## Computed effective electron mass and minimum direct gap for crystals of two elements

Listed below are the effective electron mass and minimum direct gap of 6 crystals of two elements, as calculated with LDA in VASP. The geometries used here had been obtained beforehand by relaxation with PBE.

```
crystal,structure,electron mass (mₑ),minimum direct gap (eV)
TiO2,P3_121,1.16,3.295
SiO2,I4/mmm,0.60,5.242
Si3N4,Fd-3m,0.38,3.253
GeO2,I4/mmm,0.34,2.542
Zr3N4,Fd-3m,0.24,0.670
Ga2Se3,Cc,0.12,0.816
```

Values of the minimum direct gap range from 0.670 eV for Zr3N4 to 5.242 eV for SiO2. In most cases, the minimum direct gap is larger where the effective electron mass is larger. One deviation is seen for TiO2 compared with SiO2: the effective electron mass is larger for TiO2 (1.16 mₑ) than for SiO2 (0.60 mₑ), whereas the minimum direct gap of TiO2 (3.295 eV) is smaller than that of SiO2 (5.242 eV). The 3 crystals that contain oxygen have a mean minimum direct gap of 3.693 eV, compared with 1.580 eV for the remaining crystals.